Calculated band gaps for crystals that contain lithium

We have now calculated the band gaps for 10 crystals that contain lithium, using TPSS in Quantum ESPRESSO 7.5, and the results are collected in the table. All geometries come from an earlier relaxation with PBEsol. The mean atomic mass in the table follows from the formula alone, so no calculation was needed for it.

```json
[
  {"crystal": "LiF", "structure": "rock salt", "mean atomic mass (u)": 13.0, "band gap (eV)": 9.52},
  {"crystal": "Li4BrCl3", "structure": "Pm-3m", "mean atomic mass (u)": 26.8, "band gap (eV)": 6.31},
  {"crystal": "Li2CN2", "structure": "I4/mmm", "mean atomic mass (u)": 10.8, "band gap (eV)": 4.23},
  {"crystal": "Li4PC2N3", "structure": "Amm2", "mean atomic mass (u)": 12.5, "band gap (eV)": 2.57},
  {"crystal": "LiMgP", "structure": "half-Heusler", "mean atomic mass (u)": 20.7, "band gap (eV)": 1.49},
  {"crystal": "LiZnP", "structure": "half-Heusler", "mean atomic mass (u)": 34.4, "band gap (eV)": 1.21},
  {"crystal": "Li2P2C", "structure": "I4/mmm", "mean atomic mass (u)": 17.6, "band gap (eV)": 1.01},
  {"crystal": "Li3Ag", "structure": "Fm-3m", "mean atomic mass (u)": 32.2, "band gap (eV)": 0.00},
  {"crystal": "Li3Zr2Ir3B", "structure": "R3m", "mean atomic mass (u)": 87.9, "band gap (eV)": 0.00},
  {"crystal": "Li3Hf2Ir3B", "structure": "R3m", "mean atomic mass (u)": 107.3, "band gap (eV)": 0.00}
]
```

Where the band gap is larger, the mean atomic mass is usually lower. LiF and Li2CN2 go against this. The band gap of LiF is larger (9.52 eV versus 4.23 eV), but its mean atomic mass, 13.0 u, is higher than the 10.8 u of Li2CN2.